# Band gap and electron affinity for films with (11-20) faces that contain carbon: calculated values

For 7 films with (11-20) faces that contain carbon, we calculated band gap and electron affinity with LDA as implemented in CP2K 2026.2, and the results are collected below. Before these calculations, the crystal structures were relaxed with a different method, r2SCAN.

```
crystal         crystal structure   film  band gap (eV)  electron affinity (eV)
Si3C(11-20)                  P3m1  8.4 Å           0.21                     4.6
TiSi3C4(11-20)               P3m1  7.8 Å           0.72                     4.0
Si4C(11-20)                   R3m  3.5 Å           0.68                     4.5
GeSn5C4(11-20)                R3m  7.5 Å           0.44                     4.3
Si3Ge4C(11-20)                R3m  3.7 Å           0.68                     4.3
ScGa3C3(11-20)              P-6m2  6.9 Å           0.30                     3.7
GeC5(11-20)                  P3m1  8.3 Å           0.50                     4.3
```

For the electron affinity, the extremes are Si3C(11-20) (4.6 eV) and ScGa3C3(11-20) (3.7 eV). The electron affinity and the band gap appear to vary independently across this table.